This table holds 9 films that contain barium. The minimum direct gap and electron affinity shown for each were calculated with r2SCAN in VASP. Before these calculations, I relaxed the crystal structures with a different method, PBEsol.

```
crystal          crystal structure                     film  minimum direct gap (eV)  electron affinity (eV)
BaSrCl4(101)                P4/mmm                    4.1 Å                    5.751                   1.583
Ba2Ca3Cl10(001)                  –  10 Å, Ba at the surface                    4.920                   0.718
BaH2(001)                     Pnma                    7.8 Å                    3.227                   0.767
BaSrTiO4(100)                 I4mm                    9.8 Å                    2.398                   1.816
BaSrO2(110)                 P4/mmm                   10.7 Å                    2.353                   0.753
BaS2(001)                     Cmcm                   15.0 Å                    1.939                   2.767
BaLiBi(11-20)                P-6m2                    9.7 Å                    0.398                   2.396
Ba2Sn(010)                    Pnma                   11.1 Å                    0.376                   2.070
BaRu2As2(101)               I4/mmm                    3.9 Å                    0.216                   4.178
```

As a rule, where the minimum direct gap is larger, the electron affinity is smaller. Among the exceptions I count BaSrCl4(101) and BaSrO2(110). Here the crystal with the larger minimum direct gap, BaSrCl4(101) (5.751 eV against 2.353 eV), has the larger electron affinity (1.583 eV against 0.753 eV).